Here are gap between filled and empty levels and defect formation energy for 12 point defects in crystals that contain oxygen. None of these are measured. They were calculated with PBE in VASP.

```
crystal    crystal structure                                                                                        defect  gap between filled and empty levels (eV)  defect formation energy (eV)
ScAl3O6                   R3                                                     O vacancy (site 2 of 2), cell of 39 atoms                                       2.0                          6.56
Y2TaNbO8                  P2                                                     O vacancy (site 2 of 4), cell of 23 atoms                                       0.7                          6.29
TiSnPb2O6               Pmm2                                                     O vacancy (site 1 of 5), cell of 29 atoms                                       0.3                          4.44
MgZnH4O4                   –                                              O vacancy (2-fold site), sheet, cell of 19 atoms                                       2.5                          3.51
InCuO2                  R-3m                     Cu interstitial, −2% biaxial strain in the (0001) plane, cell of 29 atoms                                       0.0                          2.20
Mg2ZnCdO4               P3m1                                           O vacancy (next to 3 Cd and 1 Mg), cell of 31 atoms                                       1.3                          2.08
Mg3Zn5O8                  Pm                                                              H interstitial, cell of 33 atoms                                       0.0                          1.56
ZrTiPb2O6               Imm2                                                           Ti-on-Zr antisite, cell of 40 atoms                                       2.5                          0.84
Ag2O                   Pn-3m                                                                  Ag vacancy, cell of 23 atoms                                       0.0                          0.58
TaAgO3                  R-3c                                                           Ta-on-Ag antisite, cell of 30 atoms                                       0.2                          0.45
ZrHfO4                P2_1/m                                                           Zr-on-Hf antisite, cell of 24 atoms                                       4.2                          0.28
MgZn2O3                 P3m1  Mg-on-Zn antisite (site 1 of 2), +0.75% biaxial strain in the (0001) plane, cell of 24 atoms                                       1.4                         -2.42
```

Gap between filled and empty levels does not tell us much about defect formation energy here. There is no clear pattern. The highest defect formation energy in the table belongs to the O vacancy in ScAl3O6. The lowest belongs to the Mg-on-Zn antisite in MgZn2O3. All defects here are neutral. The energies refer to exchanging atoms with the pure elements.